In this round I calculated densities of states near the Fermi level for 7 crystals that contain silver using VASP 6.6.1 with LAK, and I list the values here. The crystal structures used here had already been relaxed with r2SCAN before I ran these calculations. Unlike the other columns, the mean atomic mass needs no calculation beyond the formula.

```
crystal     structure  DOS within 0.2 eV of the Fermi level (states/eV per atom)  mean atomic mass (u)
Ag2Br3           R-3c                                                       1.06                    91
Ni3AgSn2Sb         Cm                                                       0.40                    92
Ag2PdSn            Pm                                                       0.34                   110
Ag2PdSn          P3m1                                                       0.28                   110
Ag2I3            R-3c                                                       1.07                   119
Ag3Au        P6_3/mmc                                                       0.27                   130
AgAu3Se2         R-3m                                                       0.46                   143
```

Of the crystals in the table, Ag2I3 has the highest density of states near the Fermi level (1.07 states/eV per atom) and Ag3Au the lowest density of states near the Fermi level (0.27 states/eV per atom). As far as these results go, there is no clear link between mean atomic mass and density of states near the Fermi level.